### Table of minimum optical phonon frequency, density and lattice parameter a for crystals of space group P3m1 that contain bromine

Calculations with PET-MAD-S 1.6+D3(BJ) in UPET 0.3.1 yield the minimum optical phonon frequency, density and lattice parameter a of 10 crystals of space group P3m1 that contain bromine, which the table collects. The mean atomic mass is not a result of the calculations but follows directly from the formula.

| crystal | min. optical phonon at Γ (cm⁻¹) | mean atomic mass (u) | density (g/cm³) | a (Å) |
|---|---|---|---|---|
| CuAuIBr | -72.06 | 116.83 | 7.5 | 4.076 |
| AgAuIBr | -48.52 | 127.91 | 7.3 | 4.317 |
| LiAuIBr | -36.87 | 102.68 | 5.9 | 4.368 |
| CuAgBrCl | 15.63 | 71.69 | 5.0 | 3.986 |
| Cd2BrCl3 | 23.48 | 68.51 | 4.4 | 3.868 |
| Zn2BrCl3 | 24.86 | 52.84 | 4.0 | 3.594 |
| Ca2BrCl3 | 28.31 | 44.40 | 2.6 | 4.116 |
| Mg2BrCl3 | 31.80 | 39.14 | 2.8 | 3.672 |
| Zn2PBr | 53.95 | 60.41 | 4.3 | 3.960 |
| MgIBr | 81.14 | 77.04 | 4.3 | 3.999 |

The minimum optical phonon frequency ranges from -72.06 cm⁻¹ for CuAuIBr to 81.14 cm⁻¹ for MgIBr. A higher density is, for the most part, accompanied by a lower minimum optical phonon frequency. MgIBr and Ca2BrCl3 depart from this pattern. The density is higher for MgIBr (4.3 g/cm³) than for Ca2BrCl3 (2.6 g/cm³), yet the minimum optical phonon frequency of MgIBr, at 81.14 cm⁻¹, is higher than the 28.31 cm⁻¹ found for Ca2BrCl3. A negative frequency in the table should be read as an imaginary one. It signals that this form of the structure is not stable.